For 8 crystals that contain barium, the minimum direct gaps given below were calculated with HSE06@PBE, using GPAW 26.7.0. Structural relaxation preceded these calculations and was performed with r2SCAN. The column of mean atomic mass depends only on the formula of each crystal, not on the calculations.

```
crystal              mean atomic mass (u)  minimum direct gap (eV)
BaCaHf2O6 (I-42m)                   63.04                    5.904
BaCaHf2O6 (Amm2)                    63.04                    5.707
BaSr2Zr3O9 (P4/mmm)                 48.68                    5.473
BaSrZrHfO6 (P2/m)                   59.07                    5.405
BaO2 (Pnma)                         56.44                    5.279
BaHfAl2O6 (I-42m)                   46.58                    5.145
Ba6SiGeO10 (I-42m)                  60.26                    4.952
KBaI3 (P4/mbm)                     111.43                    4.168
```

Of the crystals listed, BaCaHf2O6 (I-42m) has the largest minimum direct gap (5.904 eV) and KBaI3 the smallest (4.168 eV). Among the crystals listed, the minimum direct gap gives no clear indication of the mean atomic mass. For the 4 crystals that contain hafnium, the minimum direct gap averages 5.540 eV. The remaining crystals average 4.968 eV.